The table below holds elastic constant C33 and transverse speed of sound for 13 crystals of three elements. All values were calculated with PBEsol using VASP.

```
crystal    structure  C33 (GPa)  transverse speed of sound (km/s)
Ti3C2N         P-3m1      546.5                               6.4
Sc5AlN6        P-3m1      458.6                               6.0
Mg3BN3        P4/mmm      271.4                               4.3
ReMoO6          P4mm      343.4                               4.2
LiTiS2          R-3m      111.7                               3.9
Ni2RuSi6       P-3m1      297.5                               3.2
HfCo2Si       P4/mmm      331.0                               2.7
NaInTe2         R-3m       45.9                               1.8
AlAgTe2         P3m1      124.7                               1.6
BaAuBi      P6_3/mmc       50.2                               1.6
HgCdSe2       P6_3mc       81.8                               1.4
Cs5Sr2Sb3     I4/mmm       24.6                               1.4
Hg5Se2S3       I-4m2       67.6                               1.4
```

Averaged over the 3 crystals that contain nitrogen, the transverse speed of sound is 5.6 km/s. Over the rest it is 2.3 km/s. Crystals with a higher elastic constant C33 mostly have a higher transverse speed of sound as well. Exception: HgCdSe2 has the higher elastic constant C33 (81.8 GPa vs 45.9 GPa for NaInTe2), but its transverse speed of sound is lower (1.4 km/s vs 1.8 km/s).